For 9 crystals that contain carbon, the table gives the minimum optical phonon frequency, elastic constant C12 and Debye temperature as calculated with SevenNet-l3i5 in SevenNet.

| crystal | min. optical phonon at Γ (cm⁻¹) | C12 (GPa) | elastic Debye temperature (K) |
|---|---|---|---|
| TaNbCrC3 (I4mm) | 89 | 313.92 | 606 |
| TiMo2C3 (P-6m2) | 69 | 258.29 | 630 |
| WMoC (R3m) | 122 | 180.34 | 353 |
| ZrHf2C2N (P-3m1) | 92 | 147.52 | 513 |
| Zr2Hf2C3N (R-3m) | 82 | 143.78 | 538 |
| HfAl4C4 (P-3m1) | 64 | 122.74 | 689 |
| Nb2CO (R-3m) | 109 | 114.16 | 291 |
| ZrSiC2 (P6_3mc) | 52 | 107.35 | 450 |
| Si6SnC (P-42m) | 90 | 74.78 | 416 |

In the table, the highest minimum optical phonon frequency belongs to WMoC (122 cm⁻¹) and the lowest minimum optical phonon frequency to ZrSiC2 (52 cm⁻¹). Where the minimum optical phonon frequency is higher, the Debye temperature is mostly lower. The tendency does not hold for TaNbCrC3 and ZrSiC2: the minimum optical phonon frequency of TaNbCrC3 is higher (89 cm⁻¹ against 52 cm⁻¹), but its Debye temperature, 606 K, is higher than that of ZrSiC2, 450 K. The minimum optical phonon frequency hardly separates TaNbCrC3 from Si6SnC, at 89 cm⁻¹ and 90 cm⁻¹, while the Debye temperature does, at 606 K and 416 K.